Band gap, mean nearest-neighbour distance and density of crystals of four elements

We calculated the band gap, mean nearest-neighbour distance and density of 8 crystals of four elements with r2SCAN, running the calculations in the unnamed plane-wave code. The table gathers the results. Keep in mind that such calculations cannot show whether every one of these crystals can be made, and some are known only on paper.

| crystal | structure | band gap (eV) | mean nearest-neighbour distance (Å) | density (g/cm³) |
|---|---|---|---|---|
| Na4ZnHg3As4 | I-42m | 0.00 | 2.81 | 6.4 |
| Cs2AuBiI6 | P4/mmm | 0.00 | 3.22 | 5.3 |
| Ge2SnPbSe4 | P4/mmm | 0.00 | 2.95 | 6.4 |
| In2Au2PdSb | R3m | 0.00 | 2.73 | 10.4 |
| AlGaBiAs | R3m | 0.00 | 2.54 | 5.8 |
| Y4GaAgHg2 | R-3m | 0.00 | 3.14 | 7.9 |
| La2TaNbS8 | C2 | 0.91 | 2.45 | 4.7 |
| Sr2CaMgF8 | I4/mmm | 7.02 | 2.30 | 3.9 |

Scanning the density column, you will find the largest value for In2Au2PdSb, at 10.4 g/cm³, and the smallest for Sr2CaMgF8, at 3.9 g/cm³. Sort the rows by density and the band gap mostly drops as you go, so a higher density usually means a smaller band gap.